**Calculated band gap, volume per atom and density for crystals of space group P6_3/mmc**

For 10 crystals of space group P6_3/mmc, the table gives the band gap, volume per atom and density. These values come from calculations with rSCAN, carried out in VASP. The column for mean atomic mass is determined by the formula alone, not by the calculations.

| crystal | band gap (eV) | mean atomic mass (u) | volume per atom (Å³) | density (g/cm³) |
|---|---|---|---|---|
| Pd2Si | 0.000 | 80 | 14.1 | 9.426 |
| Ag3As | 0.000 | 100 | 18.9 | 8.776 |
| CaPb2 | 0.000 | 151 | 32.4 | 7.760 |
| Sn | 0.000 | 119 | 35.4 | 5.561 |
| Ge | 0.233 | 73 | 23.0 | 5.250 |
| YN | 1.110 | 51 | 17.1 | 5.000 |
| MgTe2 | 0.000 | 93 | 33.0 | 4.691 |
| MgSe2 | 0.184 | 61 | 24.7 | 4.091 |
| Na3Sb | 0.881 | 48 | 29.1 | 2.719 |
| MgS2 | 1.342 | 29 | 20.3 | 2.412 |

On the whole, crystals with a larger band gap have a lower mean atomic mass, though there are exceptions. The tendency does not always hold. For Ge the band gap is 0.233 eV, for MgSe2 it is 0.184 eV. The mean atomic mass of Ge is 73 u, which is higher than the 61 u of MgSe2. Consider the series MgS2 1.342 eV, MgSe2 0.184 eV, MgTe2 0.000 eV. Only one element changes, moving down its group, and each step brings a smaller value of the band gap.